Table of maximum gap near the Fermi level, change in volume per atom and distance to the site's neighbours for point defects in crystals that contain gallium

Each row is one of 12 point defects in crystals that contain gallium. The columns hold the maximum gap near the Fermi level, change in volume per atom and distance to the site's neighbours. We calculated them in Quantum ESPRESSO 7.5 with PBEsol.

| crystal | crystal structure | defect | max. gap near the Fermi level (eV) | change in volume (%) | mean distance to neighbours (Å) |
|---|---|---|---|---|---|
| Ga2PbO4 | Ama2 | 4.17% Br | 3.277 | 5.321 | 2.51 |
| GaAl3N4 | P-43m | S-doped, cell of 32 atoms | 2.465 | 3.875 | 2.25 |
| Ga2O3 | R-3c | 25% Cd | 1.932 | 8.505 | 2.25 |
| GaAlN2 | P3m1 | 12.5% Pb | 1.533 | 3.664 | 2.21 |
| AlGa2P3 | Imm2 | 16.7% S | 1.450 | 0.298 | 2.43 |
| GaP | zinc blende | 6.25% Ge | 1.269 | 0.772 | 2.40 |
| Ga5InN6 | R3 | 20% Zn | 1.165 | 0.456 | 1.99 |
| AlGaAsP | Pmm2 | 25% Zn | 0.854 | -0.680 | 2.38 |
| AlGa5N6 | R3 | 10% Fe | 0.846 | 0.140 | 1.96 |
| AlGaIn2N4 | I-4 | Sn-doped, cell of 32 atoms | 0.825 | 0.757 | 2.12 |
| GaBAsP | R3m | Si-doped, −1.2% biaxial strain in the (0001) plane, cell of 28 atoms | 0.456 | 0.086 | 2.27 |
| GaInN2 | R3m | Zn-doped, cell of 28 atoms | 0.291 | -2.132 | 2.00 |

Crystals with a larger maximum gap near the Fermi level tend to have a larger change in volume per atom as well. Take AlGa2P3 with 16.7% S and Sn-doped AlGaIn2N4. The maximum gap near the Fermi level of AlGa2P3 with 16.7% S is larger, 1.450 eV against 0.825 eV. But its change in volume per atom is smaller, 0.298 % against 0.757 %.

The largest maximum gap near the Fermi level belongs to Ga2PbO4 with 4.17% Br (3.277 eV). The smallest maximum gap near the Fermi level belongs to Zn-doped GaInN2 (0.291 eV). The mean maximum gap near the Fermi level is 0.760 eV for the 3 crystals that contain indium. It is 1.565 eV for all the others.